### Films that contain sulfur: electron affinity and band gap

Here is a table of 12 films that contain sulfur with their electron affinity and band gap, all calculated with rSCAN in VASP. For the structures themselves, a relaxation with r2SCAN was done first, and these calculations start from it.

```
crystal            crystal structure    film  electron affinity (eV)  band gap (eV)
SrAgSF(100)                   P4/nmm   8.1 Å                   2.786          1.247
ZnCu2GeSe2S2(110)             Pmn2_1  10.0 Å                   3.847          1.262
ZrSnS4(110)                     Imma   5.1 Å                   4.745          1.560
K4HfCS6(010)                    Imm2  17.0 Å                   2.896          1.935
LaSO(110)                       Cmce  13.4 Å                   1.702          2.066
ZrSO(100)                     P4/nmm   3.6 Å                   4.386          2.368
Ba2S3(110)                    I4_1md   8.3 Å                   2.225          2.424
CsLiS(11-20)                P6_3/mmc   8.5 Å                   1.313          2.535
NaBiS2(11-20)                   R-3m   4.1 Å                   2.518          2.608
NaYS2(11-20)                    R-3m   7.9 Å                   2.453          2.819
Mg3Se2S(11-20)                  P3m1   4.1 Å                   3.107          3.296
Zn2BeS3(11-20)                  P3m1   7.3 Å                   3.019          3.523
```

The largest electron affinity in the table belongs to ZrSnS4(110) (4.745 eV), and the smallest to CsLiS(11-20) (1.313 eV). I could not see any consistent connection between the band gaps and the electron affinities in this set.